**Crystals that contain germanium: mean nearest-neighbour distance, density and minimum optical phonon frequency**

Calculations with PET-OMAD-S+D3(BJ) in UPET supply the mean nearest-neighbour distance, density and minimum optical phonon frequency of 8 crystals that contain germanium, and these values make up the table below.

| crystal | structure | mean nearest-neighbour distance (Å) | density (g/cm³) | min. optical phonon at Γ (cm⁻¹) |
|---|---|---|---|---|
| HfSiGeN4 | Pm | 1.818 | 6.481 | -185.25 |
| Si2GePbO8 | Pm | 1.836 | 6.732 | 120.84 |
| Si2GeSn3N8 | Pm | 1.837 | 5.402 | -65.47 |
| MgGeN2 | I-42d | 1.913 | 4.494 | 246.50 |
| Hf5GeN8 | Pm | 1.986 | 8.636 | 70.29 |
| ZnGeSb2 | I-42d | 2.588 | 5.853 | 46.12 |
| In4GeP2Te | I-42m | 2.589 | 5.414 | 43.25 |
| GeSnBi4Se8 | Cm | 2.803 | 7.632 | 38.38 |

No consistent connection between the minimum optical phonon frequency and the mean nearest-neighbour distance can be discerned in these data. In the table above, a negative frequency denotes an imaginary frequency. Its presence indicates that the structure is not stable in this form.